This table gives the formation energy, density and lattice parameter a of 8 crystals of space group P3m1 that contain selenium. The values are results of calculations with PBEsol in VASP 6.6.1. The column for mean atomic mass is taken from the formula alone, not from the calculations.

| crystal | mean atomic mass (u) | formation energy (eV/atom) | density (g/cm³) | a (Å) |
|---|---|---|---|---|
| AuSbSe2 | 119.17 | 0.08 | 6.95 | 4.635 |
| SnPbSeS | 109.24 | -0.43 | 6.76 | 4.071 |
| Cd4Hg2Se3S3 | 98.66 | -0.45 | 6.12 | 4.231 |
| Mn2CuSe2S | 60.57 | -0.29 | 6.10 | 3.591 |
| Zn5CdTe3Se3 | 88.25 | -0.47 | 5.62 | 4.173 |
| Mg2HgPbSe4 | 96.54 | -0.70 | 5.42 | 4.292 |
| Ca4SbAsSe | 62.28 | -1.19 | 3.22 | 4.823 |
| Mg3SeS2 | 36.00 | -1.34 | 2.52 | 4.065 |

Crystals with a higher formation energy tend to have a higher density as well. The rule is not strict. Compare Mn2CuSe2S and SnPbSeS. The formation energy of Mn2CuSe2S is higher, at -0.29 eV/atom against -0.43 eV/atom. Yet its density is lower: 6.10 g/cm³ against 6.76 g/cm³. Of all entries, AuSbSe2 has the highest density (6.95 g/cm³). At the other end stands Mg3SeS2, with 2.52 g/cm³.